The table below lists defect formation energy and maximum shift of a host atom for 9 tungsten vacancies in crystals that contain sulfur. All values were calculated with PBE+D3(BJ) in the unnamed plane-wave code.

```json
[
  {"crystal": "W3MoS8", "crystal structure": "Imm2", "defect": "W vacancy (site 1 of 2), cell of 23 atoms", "defect formation energy (eV)": 6.7, "max. shift of a host atom (Å)": 0.05},
  {"crystal": "WMoS4", "crystal structure": "P-6m2", "defect": "W vacancy, cell of 23 atoms", "defect formation energy (eV)": 6.4, "max. shift of a host atom (Å)": 0.08},
  {"crystal": "NbW2MoS8", "crystal structure": "Pmm2", "defect": "W vacancy (site 2 of 2), cell of 23 atoms", "defect formation energy (eV)": 6.7, "max. shift of a host atom (Å)": 0.08},
  {"crystal": "WS2", "crystal structure": "P6_3/mmc", "defect": "W vacancy, +2.4% biaxial strain in the (0001) plane, cell of 23 atoms", "defect formation energy (eV)": 6.3, "max. shift of a host atom (Å)": 0.08},
  {"crystal": "WMoS2O2", "crystal structure": "P-6m2", "defect": "W vacancy, cell of 23 atoms", "defect formation energy (eV)": 5.8, "max. shift of a host atom (Å)": 0.09},
  {"crystal": "NbWTeS3", "crystal structure": "P3m1", "defect": "W vacancy, cell of 23 atoms", "defect formation energy (eV)": 6.0, "max. shift of a host atom (Å)": 0.09},
  {"crystal": "ReW2MoS8", "crystal structure": "Pmm2", "defect": "W vacancy (site 1 of 2), cell of 23 atoms", "defect formation energy (eV)": 6.0, "max. shift of a host atom (Å)": 0.09},
  {"crystal": "W2SeS3", "crystal structure": "Pmm2", "defect": "W vacancy (site 4 of 4), cell of 23 atoms", "defect formation energy (eV)": 5.8, "max. shift of a host atom (Å)": 0.10},
  {"crystal": "WSeS", "crystal structure": "C2/m", "defect": "W vacancy (site 1 of 2), cell of 23 atoms", "defect formation energy (eV)": 5.2, "max. shift of a host atom (Å)": 0.48}
]
```

The 5 crystals that contain molybdenum have a mean defect formation energy of 6.3 eV. The others average 5.8 eV. Sorting by defect formation energy roughly reverses the order by maximum shift of a host atom. A higher defect formation energy mostly means a smaller maximum shift of a host atom.